Computed Debye temperature and elastic constant C44 for a set of crystals that contain calcium

Listed below are the Debye temperature and elastic constant C44 of 9 crystals that contain calcium, each computed at the SevenNet-0 level with SevenNet 0.13.0.

| crystal | elastic Debye temperature (K) | C44 (GPa) |
|---|---|---|
| CaCu2Se2 (P-3m1) | 192.64 | 6 |
| CaInAsO (P6_3mc) | 259.61 | 21 |
| CaPt3PbO8 (R3m) | 289.63 | 35 |
| CaSnSO2 (P4/mmm) | 467.22 | 33 |
| Ca4OF6 (P4_2/nmc) | 470.90 | 35 |
| SrCaNb2O6 (P4/mmm) | 494.11 | 39 |
| CaZnFe4O8 (R3m) | 495.47 | 44 |
| CaSnO3 (cubic perovskite) | 569.54 | 74 |
| Ca2TiMnO6 (Fm-3m) | 658.56 | 79 |

The elastic constant C44 was highest for Ca2TiMnO6 (79 GPa) and lowest for CaCu2Se2 (6 GPa). When the crystals were compared pairwise, the one with the higher elastic constant C44 usually also had the higher Debye temperature. An exception was CaPt3PbO8, whose elastic constant C44 of 35 GPa exceeded the 33 GPa of CaSnSO2, while its Debye temperature of 289.63 K was lower than the 467.22 K of CaSnSO2.